## Computed density, density of states near the Fermi level, formation energy and mean nearest-neighbour distance across crystals that contain molybdenum

We report here the density, density of states near the Fermi level, formation energy and mean nearest-neighbour distance of 8 crystals that contain molybdenum. Each value comes from an LDA calculation run in SIESTA.

| crystal | density (g/cm³) | DOS within 0.2 eV of the Fermi level (states/eV per atom) | formation energy (eV/atom) | mean nearest-neighbour distance (Å) |
|---|---|---|---|---|
| TiMoSe3S (P3m1) | 5.889 | 0.24 | −0.96 | 2.490 |
| TaMo3N4 (P2/m) | 11.061 | 0.46 | −1.24 | 2.159 |
| VMo2N3 (R32) | 8.463 | 0.49 | −1.29 | 2.106 |
| Ta3Mo5 (Pmmm) | 13.430 | 0.52 | −0.13 | 2.719 |
| MoSnSe4 (P2/m) | 6.500 | 0.52 | −0.35 | 2.562 |
| CoNiMo2Si2 (R-3m) | 7.229 | 0.65 | 0.02 | 2.361 |
| WMoGe2 (P2_1) | 11.805 | 0.66 | −0.04 | 2.478 |
| WMoSb2I2 (P-6m2) | 9.311 | 0.92 | 0.27 | 2.777 |

- There is a general tendency for the formation energy to be higher in crystals whose density of states near the Fermi level is higher.
- An exception is found in VMo2N3 and TiMoSe3S. The density of states near the Fermi level is 0.49 states/eV per atom for VMo2N3 and 0.24 states/eV per atom for TiMoSe3S, so VMo2N3 has the higher density of states near the Fermi level, while its formation energy, −1.29 eV/atom, is lower than that of TiMoSe3S, −0.96 eV/atom.
- The density of states near the Fermi level ranges from 0.24 states/eV per atom for TiMoSe3S to 0.92 states/eV per atom for WMoSb2I2.